Effective electron mass, Poisson's ratio and entropy at 298 K of crystals that contain lithium

The values in this table were calculated, not taken from elsewhere: effective electron mass, Poisson's ratio and entropy at 298 K for 7 crystals that contain lithium, from PBEsol runs in VASP.

```
crystal               electron mass (mₑ)  Poisson's ratio  entropy at 298 K (J/(K·mol of atoms))
LiGa2AgTe4 (I-4)                   0.116           0.3255                                     41
LiInTe2 (I-42d)                    0.192           0.3251                                     41
LiMgP (half-Heusler)               0.309           0.1933                                     22
Li3AgCl4 (Pm-3m)                   0.324           0.3203                                     37
LiYSe2 (R-3m)                      0.400           0.2430                                     35
Li2AlGaTe4 (I-4)                   0.487           0.3176                                     37
LiF (rock salt)                    0.886           0.2091                                     17
```

There was a general tendency for a higher entropy at 298 K to go with a higher Poisson's ratio. LiMgP and LiF did not fit this. The entropy at 298 K of LiMgP was higher (22 J/(K·mol of atoms) against 17 J/(K·mol of atoms)), but its Poisson's ratio was lower, 0.1933 against 0.2091. Taking only the 3 crystals that contain tellurium, I got a mean Poisson's ratio of 0.3227. The others gave a mean of 0.2414. Of all the crystals in the table, LiGa2AgTe4 came out with the highest Poisson's ratio, 0.3255, while LiMgP came out with the lowest Poisson's ratio, 0.1933.